## Shear modulus, maximum zone-centre phonon frequency without LO shift and bulk modulus in a set of crystals of space group Pmm2 that contain arsenic

This section reports calculated values of the shear modulus, maximum zone-centre phonon frequency without LO shift and bulk modulus for 9 crystals of space group Pmm2 that contain arsenic. All calculations were carried out in VASP at the PBEsol level.

```
crystal,shear modulus (GPa),"max. phonon at Γ, no LO shift (cm⁻¹)",bulk modulus (GPa)
Ga2In2Bi3As,17.80,200.64,43
GaInBiAs,20.20,209.42,48
GaInSbAs,27.62,222.74,53
CaMgAsBr,4.69,338.28,22
Ga4As3P,45.71,347.64,73
GaAuAsP,21.93,357.48,82
Al5InAs6,37.08,374.92,70
AlGa5As3P3,47.10,395.77,77
AlBAsN,66.39,871.60,141
```

The highest bulk modulus in the table belongs to AlBAsN (141 GPa), whereas the lowest bulk modulus is found for CaMgAsBr (22 GPa). Ordering the crystals by bulk modulus shows that the shear modulus mostly follows. Those with a higher bulk modulus usually have a higher shear modulus. A counterexample is provided by GaAuAsP and Ga4As3P. The former has the higher bulk modulus, 82 GPa as opposed to 73 GPa, but the lower shear modulus, 21.93 GPa as opposed to 45.71 GPa. Separating out the 3 crystals that contain aluminium gives a mean bulk modulus of 96 GPa for this subset and 54 GPa for the others.